## Lattice parameter a and density of states near the Fermi level of crystals of space group P2_13

The following table holds calculated lattice parameter a and density of states near the Fermi level for 7 crystals of space group P2_13. The unnamed code was used with PBEsol for all of them.

```
crystal,a (Å),DOS within 0.2 eV of the Fermi level (states/eV per atom)
AlNi,4.5764,0.35
GaPt,4.9025,0.22
AlPd,4.8505,0.24
BeAu,4.6589,0.25
AlPt,4.8683,0.17
NiSi,4.4680,0.33
NbGe,5.0998,0.48
```

Sort the crystals by density of states near the Fermi level. The lattice parameter a then follows no clear trend. In AlNi 0.35 states/eV per atom, AlPd 0.24 states/eV per atom, AlPt 0.17 states/eV per atom, one element moves down its group. The density of states near the Fermi level decreases every time. The density of states near the Fermi level ranges from 0.17 states/eV per atom for AlPt to 0.48 states/eV per atom for NbGe.